Computed volume per atom and density for crystals of space group P-6

Each of the 8 crystals of space group P-6 in the table was calculated with PET-MAD-S 1.6 using UPET 0.3.1, and the columns give their volume per atom and density.

| crystal | volume per atom (Å³) | density (g/cm³) |
|---|---|---|
| GaPt6SiGe | 15.1 | 16.398 |
| Ca3Ag3BiP2 | 22.0 | 5.998 |
| Ge3Sn3P8 | 26.4 | 3.686 |
| SrHfZn6Ge3 | 17.8 | 7.443 |
| CaMgCuS3 | 20.7 | 2.998 |
| SrTiZn6Ge3 | 17.4 | 6.470 |
| Ta2NbN3 | 11.5 | 11.961 |
| SrZrZn6Ge3 | 17.9 | 6.649 |

The volume per atom and the density run roughly against each other: a larger volume per atom usually comes with a lower density. GaPt6SiGe and Ta2NbN3 go against this trend. GaPt6SiGe has the larger volume per atom of the two (15.1 Å³ against 11.5 Å³), yet its density, 16.398 g/cm³, is higher than that of Ta2NbN3, 11.961 g/cm³. The higher density of GaPt6SiGe compared with Ta2NbN3 may seem surprising, given that GaPt6SiGe has the larger volume per atom. The explanation lies entirely in the mean atomic mass, which is 149.0 u for GaPt6SiGe and only 82.8 u for Ta2NbN3. Density is this mass divided by the volume per atom, and here the difference in mass wins.

These results say nothing about whether all of the crystals can be made. A number of them exist only on paper.